Calculated values of the maximum lasting d-shell moment and maximum instantaneous d-shell moment for 12 crystals that contain oxygen are summarized below. The calculations used PBEsol+DMFT as implemented in w2dynamics. Relaxation of the crystal structures had been carried out earlier, with r2SCAN. DMFT describes the paramagnet at 600 K. Only the mean atomic mass is not a computed quantity here, as it is determined by the formula.

```
crystal,max. lasting moment of a d shell (μB),mean atomic mass (u),max. instantaneous moment of a d shell (μB)
Ba2TaFeO6 (Fm-3m),4.72,60.7,4.7
BaFeO3 (cubic perovskite),3.81,48.2,4.0
Ca3HfCrO7 (I4mm),1.97,38.6,2.3
Lu2WMoO8 (Immm),1.82,63.1,2.2
Sr2TiRuO6 (Fm-3m),1.52,42.0,2.0
LaTiAl2O6 (P4/mmm),0.98,33.7,1.3
TiVO4 (Pnc2),0.93,27.1,1.5
CaRu2O6 (P-31m),0.87,37.6,1.9
IrRuO4 (P-42_1m),0.33,59.5,1.5
RuO3 (P6_322),0.15,37.3,1.7
BaTiO3 (P2_1/m),0.03,46.6,1.2
RuWO4 (P-42_1m),0.00,58.2,1.2
```

The 3 crystals that contain barium have a mean maximum instantaneous d-shell moment of 3.3 μB, the others one of 1.7 μB. Crystals with a larger maximum lasting d-shell moment tend to have a larger maximum instantaneous d-shell moment as well, although the trend is not strict. LaTiAl2O6 runs against this trend. Its maximum lasting d-shell moment is larger than that of RuO3 (0.98 μB against 0.15 μB), yet its maximum instantaneous d-shell moment is smaller (1.3 μB against 1.7 μB). It should be kept in mind that these calculations do not establish whether every crystal listed can be made. Some exist only on paper.